# Crystals that contain fluorine: maximum atomic spin moment, band gap on the k-point mesh, formation energy and volume per atom

Below are 14 crystals that contain fluorine. The columns give their maximum atomic spin moment, band gap on the k-point mesh, formation energy and volume per atom. These values come from PBE+U calculations in VASP. Gaps under 0.1 eV are given as zero. These results do not tell us whether every crystal here can be made. Some of them exist only on paper.

```
crystal    structure  max. spin moment of an atom (μB)  gap on the k-point mesh (eV)  formation energy (eV/atom)  volume per atom (Å³)
VTl3F8          Cmcm                              0.00                          0.94                      −2.494                 21.59
Mg3CrO4F      I4/mcm                              2.79                          1.64                      −2.504                 10.49
CsMnAgF6        Imma                              3.60                          0.00                      −2.469                 17.77
LiMn5F12        Cmmm                              4.66                          0.00                      −2.948                 12.96
CsK2Co2F9   P6_3/mmc                              3.23                          1.72                      −2.608                 16.94
CaLi2VF8         I-4                              1.04                          2.31                      −3.348                 11.09
LiV2AgF8        Cmcm                              1.92                          1.75                      −2.740                 11.44
Rb2VInF6         P-1                              1.90                          2.48                      −2.925                 19.25
Li2FeCuF7       Imma                              4.41                          0.00                      −2.550                 12.14
Ba2MnO3F      P4/nmm                              3.93                          0.00                      −2.952                 16.22
RbMnGaF6        Imma                              4.67                          3.10                      −3.027                 16.57
KVF4            Pmmn                              1.89                          2.38                      −3.218                 15.49
CaCrF5          C2/c                              2.90                          3.55                      −3.580                 14.82
K3VF7         P4/mbm                              0.98                          2.01                      −3.122                 16.93
```

The highest formation energy belongs to CsMnAgF6, with −2.469 eV/atom. The lowest belongs to CaCrF5, with −3.580 eV/atom. Crystals with a larger band gap on the k-point mesh mostly have a lower formation energy. This is a tendency, not a strict rule. CsK2Co2F9 and Ba2MnO3F go against this tendency. CsK2Co2F9 has the larger band gap on the k-point mesh, 1.72 eV against 0.00 eV. Yet its formation energy is higher, −2.608 eV/atom against −2.952 eV/atom.